# Values of density and mean nearest-neighbour distance for a set of crystals of space group Cm that contain selenium

All values in the table come from PBE+D3(BJ) calculations in CP2K 2026.2, and they cover the density and mean nearest-neighbour distance of 7 crystals of space group Cm that contain selenium.

| crystal | density (g/cm³) | mean nearest-neighbour distance (Å) |
|---|---|---|
| Cd3Te2Se | 5.6 | 2.7349 |
| Cd6Te3Se2S | 5.5 | 2.6705 |
| GaIn3Te2Se2 | 5.5 | 2.6692 |
| Cd6TeSe2S3 | 5.2 | 2.6049 |
| MgZn2CdSe4 | 4.8 | 2.5019 |
| Ge2SeS3 | 3.4 | 2.2750 |
| Li3PSe3S | 3.2 | 2.2526 |

Of all the crystals here, Cd3Te2Se has the highest density (5.6 g/cm³) and Li3PSe3S the lowest (3.2 g/cm³). There is a tendency for a larger mean nearest-neighbour distance to come with a higher density. Averaged over the 4 crystals that contain tellurium, the density comes to 5.5 g/cm³. For the rest it is 3.8 g/cm³. These results don't settle which of the crystals can be made. A few of them exist only on paper.